# Crystals that contain thallium: density of states near the Fermi level and volume per atom

Using AM05 in SIESTA 5.4.2, we obtained the density of states near the Fermi level and volume per atom of 9 crystals that contain thallium. The table shows them. The mean atomic mass is not a calculated result. It follows from the formula.

```
crystal    structure  DOS within 0.2 eV of the Fermi level (states/eV per atom)  volume per atom (Å³)  mean atomic mass (u)
YTlAu2       Heusler                                                       0.41                 20.95                171.81
CaTl2Sn       P4/mmm                                                       0.52                 27.31                141.89
Sc2Tl       P6_3/mmc                                                       1.41                 22.68                 98.10
Sr2TlAgO4     P4/mmm                                                       0.04                 19.17                 68.94
SrTl       CsCl type                                                       0.56                 33.29                146.00
Li4Tl2SeC       R-3m                                                       0.26                 18.98                 65.94
Tl4MoS4        P-43m                                                       0.62                 28.27                115.75
LiTl           Fd-3m                                                       0.35                 22.07                105.66
Li4Tl2CS        R-3m                                                       0.27                 18.19                 60.07
```

Sc2Tl has the highest density of states near the Fermi level, 1.41 states/eV per atom. Sr2TlAgO4 has the lowest density of states near the Fermi level, 0.04 states/eV per atom. Crystals with a larger volume per atom tend to have a higher density of states near the Fermi level. Sr2TlAgO4 and Li4Tl2CS go against this trend. The volume per atom of Sr2TlAgO4 is larger (19.17 Å³ against 18.19 Å³). Yet its density of states near the Fermi level is lower: 0.04 states/eV per atom against 0.27 states/eV per atom.